**Band gaps for a set of crystals of space group C2**

The values in the table below are the band gaps of 11 crystals of space group C2, calculated with LDA using Quantum ESPRESSO. I should add that the structures used here had already been relaxed with PBEsol. The column with the mean atomic mass needs no calculation, as it is fixed by the formula.

| crystal | mean atomic mass (u) | band gap (eV) |
|---|---|---|
| SiO2 | 20.03 | 5.6 |
| Li4YTaO6 | 32.80 | 3.9 |
| Li4YSbO6 | 27.87 | 3.6 |
| Li4YNbO6 | 25.46 | 3.5 |
| LiGaAs2O7 | 30.77 | 2.8 |
| V2ZnO6 | 29.25 | 2.5 |
| Zr2HfSi2PbO12 | 45.35 | 2.3 |
| Li4YVO6 | 21.97 | 1.9 |
| GeSnTe2 | 111.63 | 0.0 |
| Zr4Si7Ge | 52.84 | 0.0 |
| Ti2SiGe3 | 56.95 | 0.0 |

The band gap tends to move opposite to the mean atomic mass, in the sense that crystals whose mean atomic mass is higher mostly have a smaller band gap. An example that does not follow the pattern is Li4YTaO6, whose mean atomic mass of 32.80 u exceeds the 21.97 u of Li4YVO6, while the band gap of Li4YTaO6 (3.9 eV) is larger than that of Li4YVO6 (1.9 eV). With each step down the group for the one element that changes, the band gap increases, as the series Li4YVO6 1.9 eV, Li4YNbO6 3.5 eV, Li4YTaO6 3.9 eV shows. If you separate out the 3 crystals that contain germanium, their mean band gap is 0.0 eV, against 3.3 eV for the remaining ones.